This table holds calculated values of band gaps for 9 crystals that contain nitrogen. The calculations used HSE06@PBE and were run in GPAW 26.7.0. All crystals entered the calculations in structures previously relaxed with PBE. Mean atomic masses are taken from the formulas and do not depend on the calculations.

```
crystal            mean atomic mass (u)  band gap (eV)
ZnSiN2 (R-3m)                     30.37          3.427
ZrSi2N4 (P2_1/m)                  29.06          3.280
KAgN2O4 (Cm)                      29.87          3.905
Mg3Si2SnN6 (P31m)                 27.65          1.648
LuYGaN3 (Imm2)                    62.60          2.290
ZrSiGeN4 (Pm)                     35.42          3.145
Hf3Si3N8 (Imm2)                   52.27          2.501
Si4GePbN8 (R3m)                   36.02          1.987
Ga5InN6 (R3)                      45.62          2.335
```

At the top of the band gap range stands KAgN2O4 with 3.905 eV. At the bottom stands Mg3Si2SnN6 with 1.648 eV. We find no clear link between the mean atomic mass and the band gap for this set of crystals.